The table lists the band gap and density of 11 crystals of space group I-4m2 that contain oxygen, calculated with AM05 in VASP 6.6.1.

| crystal | band gap (eV) | density (g/cm³) |
|---|---|---|
| HfGeO4 | 2.983 | 7.1 |
| Hf2TiSiO8 | 3.763 | 6.8 |
| LaTaO4 | 2.304 | 6.6 |
| ScTaO4 | 2.696 | 6.1 |
| GeSnO4 | 1.244 | 5.7 |
| LuScV2O8 | 2.665 | 5.1 |
| TiSnO4 | 2.344 | 5.0 |
| TiGeO4 | 2.474 | 4.6 |
| ZrTiO4 | 2.204 | 4.4 |
| TiVO4 | 0.000 | 4.1 |
| TiSiO4 | 2.078 | 3.8 |

As a tendency, crystals with a higher density also showed a larger band gap. One exception was LaTaO4: its density was higher than that of LuScV2O8 (6.6 g/cm³ against 5.1 g/cm³), yet its band gap was smaller (2.304 eV against 2.665 eV). Across the table, the 6 crystals that contain titanium had a mean density of 4.8 g/cm³, and the others one of 6.1 g/cm³. In the series TiSiO4 3.8 g/cm³, TiGeO4 4.6 g/cm³, TiSnO4 5.0 g/cm³, where one element moved down its group, the density rose at each step. At the top of the range in density stood HfGeO4 with 7.1 g/cm³, and at the bottom TiSiO4 with 3.8 g/cm³.